**Results for crystals of the Cu3Au type that contain palladium: net spin moment per atom, lattice parameter a and bulk modulus**

This table records the net spin moment per atom, lattice parameter a and bulk modulus obtained for 6 crystals of the Cu3Au type that contain palladium. All values were calculated with PBEsol in VASP 6.6.1.

| crystal | net moment per atom (μB) | a (Å) | bulk modulus (GPa) |
|---|---|---|---|
| Mn3Pd | 0.4 | 3.5764 | 272.02 |
| Co3Pd | 1.4 | 3.5905 | 219.58 |
| Ni3Pd | 0.6 | 3.5855 | 217.15 |
| VPd3 | 0.3 | 3.8369 | 212.18 |
| NiPd3 | 0.3 | 3.7908 | 204.17 |
| FePd3 | 1.1 | 3.8253 | 200.00 |

The largest lattice parameter a was found for VPd3, at 3.8369 Å. The smallest lattice parameter a belonged to Mn3Pd, at 3.5764 Å. As a tendency, the bulk modulus was lower for crystals with a larger lattice parameter a. Co3Pd and Ni3Pd did not follow this tendency. Co3Pd had the larger lattice parameter a of the two (3.5905 Å against 3.5855 Å), but its bulk modulus of 219.58 GPa was higher than the 217.15 GPa of Ni3Pd. Mn3Pd and Ni3Pd had nearly the same lattice parameter a (3.5764 Å and 3.5855 Å), but their bulk modulus differed clearly (272.02 GPa against 217.15 GPa).